For 8 films that contain indium, the following table gives the band gap, ionisation energy and electron affinity as calculated with PBEsol+D3(BJ) in SIESTA. The crystal structures come from an earlier relaxation with PBE.

| crystal | crystal structure | film | band gap (eV) | ionisation energy (eV) | electron affinity (eV) |
|---|---|---|---|---|---|
| AlInCdO4(11-20) | R3m | 8.4 Å | 1.056 | 5.79 | 4.73 |
| InSb(10-10) | wurtzite | 12.1 Å | 0.538 | 4.52 | 3.98 |
| GaInAsP(11-20) | R3m | 6.2 Å | 0.541 | 5.09 | 4.55 |
| GaInO3(100) | C2/m | 12.9 Å | 1.489 | 6.66 | 5.17 |
| GaIn2SbAs2(010) | Imm2 | 13.1 Å | 0.491 | 4.52 | 4.03 |
| GaIn3N4(010) | Cm | 7.0 Å | 0.726 | 5.40 | 4.68 |
| AlInAs2(11-20) | R3m | 4.2 Å | 1.805 | 5.34 | 3.53 |
| In2SeS2(100) | C2 | 4.9 Å | 0.731 | 6.02 | 5.29 |

AlInAs2(11-20) has the largest band gap in the table, 1.805 eV, and GaIn2SbAs2(010) has the smallest, 0.491 eV. On the whole, the band gap rises with the ionisation energy, with some exceptions. In2SeS2(100) and AlInAs2(11-20) go against this tendency: In2SeS2(100) has the higher ionisation energy (6.02 eV against 5.34 eV), yet its band gap is smaller (0.731 eV against 1.805 eV). A close match in ionisation energy, 5.40 eV for GaIn3N4(010) and 5.34 eV for AlInAs2(11-20), comes here with a clear gap in band gap, 0.726 eV against 1.805 eV.